We begin with a table of 15 point defects in crystals that contain antimony, giving the gap between filled and empty levels, maximum shift of a host atom, outward shift of the neighbours and defect formation energy of each as calculated with r2SCAN+D3(BJ) in the program VASP.

```
crystal,crystal structure,defect,gap between filled and empty levels (eV),max. shift of a host atom (Å),mean outward shift of neighbours (Å),defect formation energy (eV)
Sb2Te3,R-3m,"Te-on-Sb antisite, cell of 35 atoms",0.0,0.0,0.02,1.4
Sb6Te8Se,Cm,"Se-on-Te antisite (site 4 of 5), cell of 30 atoms",0.3,0.1,-0.04,-0.1
BiSb5Te9,Cm,"Bi-on-Sb antisite (site 4 of 5), cell of 30 atoms",0.4,0.1,0.05,-0.3
Sb2Te2Se,Cm,"Te-on-Se antisite (6-fold site), cell of 30 atoms",0.3,0.1,0.08,0.4
Bi2Sb2Te3S3,R3m,"Te-on-S antisite (site 3 of 3), cell of 30 atoms",0.5,0.1,0.11,0.3
Sb2Se3,Pnma,"Se vacancy (2-fold site), cell of 39 atoms",0.4,0.2,-0.18,1.4
SbSI,Pnma,"Sb-on-S antisite, cell of 24 atoms",0.1,0.2,0.08,1.8
Bi2Sb2Te5Se,R3m,"Se-on-Bi antisite (site 2 of 2), cell of 30 atoms",0.0,0.3,-0.09,1.7
Sb6Te7Se2,C2/m,"Sb vacancy (site 2 of 2), cell of 29 atoms",0.0,0.3,0.06,1.5
Sb4Te5Se,C2/m,"Te vacancy (site 1 of 3), cell of 29 atoms",0.3,0.4,-0.16,1.5
SbS,P-3m1,"Sb vacancy (site 1 of 3), cell of 35 atoms",0.0,0.5,0.07,1.0
SbSeI,Pnma,"Se vacancy, cell of 23 atoms",1.6,0.5,-0.18,1.5
BiSb5Te5S4,Cm,"Sb vacancy (site 4 of 5), cell of 29 atoms",0.0,0.7,0.09,1.8
Sb8Se5S7,Pm,"Se vacancy (site 3 of 5), cell of 39 atoms",1.1,0.8,-0.22,1.6
Sb4Se3S3,Pm,"Sb vacancy (next to 3 S and 3 Se), cell of 39 atoms",0.0,2.0,-0.25,2.7
```

As a general tendency, where the defect formation energy is higher, the maximum shift of a host atom is larger too. Compare the Sb-on-S antisite in SbSI with the Sb vacancy in SbS: the Sb-on-S antisite in SbSI has the higher defect formation energy, 1.8 eV as against 1.0 eV, and yet its maximum shift of a host atom (0.2 Å) is smaller than that of the Sb vacancy in SbS (0.5 Å).

A further case runs against the trend. For the Se-on-Bi antisite in Bi2Sb2Te5Se the defect formation energy is 1.7 eV and for the Se vacancy in SbSeI it is 1.5 eV, so the Se-on-Bi antisite in Bi2Sb2Te5Se has the higher defect formation energy. Even so, the maximum shift of a host atom of the Se-on-Bi antisite in Bi2Sb2Te5Se, 0.3 Å, is smaller than the 0.5 Å of the Se vacancy in SbSeI. The highest defect formation energy in the table belongs to the Sb vacancy in Sb4Se3S3, at 2.7 eV, and the lowest to the Bi-on-Sb antisite in BiSb5Te9, at −0.3 eV. Splitting the table, the mean defect formation energy is 0.9 eV for the 9 crystals that contain tellurium and 1.7 eV for the remaining ones. All defects are taken as neutral, with energies referred to atoms exchanged with the pure elements.